### Crystals that contain manganese: calculated net spin moment per atom and density

We report the net spin moment per atom and density of 10 crystals that contain manganese. Each value was calculated with r2SCAN, as implemented in the unnamed plane-wave code.

```
crystal,net moment per atom (μB),density (g/cm³)
MnGaRu2 (Heusler),0.0,10.262
MnS (R-3m),0.0,4.186
MnPt6O8 (Fm-3m),0.2,12.244
V2MnCdO7 (C2),0.5,4.354
MnCo2Ni2CuPt2 (P4/mmm),1.2,12.346
MnRhSb (half-Heusler),1.2,8.177
MnFe2Co2Ni7 (P2/m),1.5,8.765
Mn2Fe3Pd7 (Fmmm),1.7,9.782
MnFe4Co6Ni4Pd (Fmmm),1.8,8.799
MnO (P4_2/mmc),1.9,5.041
```

In this table, the density and the net spin moment per atom vary largely independently of each other. The density of MnPt6O8 (12.244 g/cm³) is close to that of MnCo2Ni2CuPt2 (12.346 g/cm³), whereas their net spin moment per atom differs clearly, 0.2 μB compared with 1.2 μB. The 3 crystals that contain iron have a mean net spin moment per atom of 1.7 μB, compared with 0.7 μB for the others.